For 10 crystals of the WC type, density, density of states near the Fermi level and lattice parameter a were calculated with LAK using VASP. The results are tabulated below.

```
crystal  density (g/cm³)  DOS within 0.2 eV of the Fermi level (states/eV per atom)  a (Å)
TaN                14.63                                                       0.02  2.959
InN                 7.94                                                       0.05  3.251
HfSe               10.79                                                       0.07  3.545
WC                 15.45                                                       0.12  2.922
AlP                 2.90                                                       0.25  3.572
MoSb                8.84                                                       0.42  3.618
WN                 15.90                                                       0.50  2.860
ZrHf                9.29                                                       0.68  3.280
IrRu               16.99                                                       0.91  2.754
LuHf               11.16                                                       1.10  3.376
```

Of the crystals listed, MoSb has the largest lattice parameter a (3.618 Å) and IrRu the smallest lattice parameter a (2.754 Å). The density and the lattice parameter a largely run against each other: a higher density usually comes with a smaller lattice parameter a. An exception: the density of HfSe is higher than that of InN (10.79 g/cm³ against 7.94 g/cm³), whereas its lattice parameter a is larger (3.545 Å against 3.251 Å).